The table lists the effective electron mass and minimum direct gap of 8 crystals that contain oxygen, calculated with PBE in Elk 10.4.9. The mean atomic mass is not a result of the calculations. It follows from the chemical formula.

```json
[
  {"crystal": "NaAlO2", "structure": "R-3m", "mean atomic mass (u)": 20.49, "electron mass (mₑ)": 0.38, "minimum direct gap (eV)": 4.8},
  {"crystal": "HfO2", "structure": "P4_2/nmc", "mean atomic mass (u)": 70.16, "electron mass (mₑ)": 0.86, "minimum direct gap (eV)": 4.8},
  {"crystal": "SrHfO3", "structure": "cubic perovskite", "mean atomic mass (u)": 62.82, "electron mass (mₑ)": 0.48, "minimum direct gap (eV)": 4.0},
  {"crystal": "SrZrO3", "structure": "cubic perovskite", "mean atomic mass (u)": 45.37, "electron mass (mₑ)": 0.51, "minimum direct gap (eV)": 3.6},
  {"crystal": "CaSnO3", "structure": "cubic perovskite", "mean atomic mass (u)": 41.36, "electron mass (mₑ)": 0.20, "minimum direct gap (eV)": 2.3},
  {"crystal": "BaSrSeO", "structure": "P4/mmm", "mean atomic mass (u)": 79.98, "electron mass (mₑ)": 0.40, "minimum direct gap (eV)": 1.7},
  {"crystal": "BaSrTeO", "structure": "P4/mmm", "mean atomic mass (u)": 92.14, "electron mass (mₑ)": 0.32, "minimum direct gap (eV)": 1.3},
  {"crystal": "Cs2O", "structure": "R-3m", "mean atomic mass (u)": 93.94, "electron mass (mₑ)": 0.39, "minimum direct gap (eV)": 1.0}
]
```

Where the mean atomic mass is higher, the minimum direct gap is mostly smaller. Although HfO2 has a higher mean atomic mass than CaSnO3 (70.16 u and 41.36 u), its minimum direct gap of 4.8 eV is larger than the 2.3 eV of CaSnO3.